### Calculated formation energy, mean nearest-neighbour distance and density of crystals of two elements

We ran r2SCAN calculations in the unnamed code for 10 crystals of two elements. The table gives the resulting formation energy, mean nearest-neighbour distance and density for each of them.

```
crystal  structure  formation energy (eV/atom)  mean nearest-neighbour distance (Å)  density (g/cm³)
SiGe         P-6m2                      0.0247                               2.3822             3.92
ThGa          Pnma                     −0.6054                               2.8753             9.74
Al4O5         Cmcm                     −2.7924                               1.8181             3.39
V5Sn          Cmmm                     −0.0570                               2.5512             7.15
NiW           Pmma                      0.0807                               2.5913            15.45
PbO2          Pbcn                     −0.9674                               2.1366             9.66
Al3Co       P4/mmm                     −0.2292                               2.5196             4.21
Ge3C         P-6m2                      0.5946                               2.1124             5.49
AlCu3       P4/mmm                     −0.1884                               2.5556             7.48
Ni3O4        Fd-3m                     −0.9674                               1.8981             6.16
```

At the top of the range, the density of NiW is highest, at 15.45 g/cm³. At the bottom sits Al4O5, with 3.39 g/cm³. There is a general tendency for a higher density to come with a larger mean nearest-neighbour distance, with some exceptions. An exception to this trend shows up with SiGe and Ni3O4. Although SiGe has the larger mean nearest-neighbour distance of the two (2.3822 Å against 1.8981 Å), its density is lower, at 3.92 g/cm³ against 6.16 g/cm³. V5Sn does not follow the tendency either. Its mean nearest-neighbour distance of 2.5512 Å is larger than the 2.1366 Å of PbO2, while its density of 7.15 g/cm³ is lower than that of PbO2, which is 9.66 g/cm³. Averaged over the 3 crystals that contain aluminium, the density is 5.03 g/cm³. For the others it is 8.22 g/cm³.